## Table of density of states near the Fermi level, density and volume per atom for crystals of space group R-3m

The table below lists the density of states near the Fermi level, density and volume per atom of 11 crystals of space group R-3m. All values were calculated with r2SCAN in VASP.

```
crystal	DOS within 0.2 eV of the Fermi level (states/eV per atom)	density (g/cm³)	volume per atom (Å³)
NaTiO2	0.52	4.088	10.446
Nb4WC5	0.44	9.112	11.217
Zr3Nb2N5	0.37	7.643	11.504
PtSnO2	0.44	9.774	14.687
Al3Pt	0.26	7.362	15.565
NbRu	1.23	10.161	15.850
ZnP3	0.49	3.814	17.230
HfTaSi2	0.51	9.644	17.890
Ag4TeS	0.08	7.338	22.294
NaHgBr2	0.99	5.576	28.544
BaNa6As	0.47	2.083	34.896
```

For this set of crystals, the density of states near the Fermi level does not follow the volume per atom in any obvious way. Compare Al3Pt and NbRu. Their volumes per atom are almost equal, 15.565 Å³ and 15.850 Å³, while the density of states near the Fermi level is 0.26 states/eV per atom for Al3Pt and 1.23 states/eV per atom for NbRu.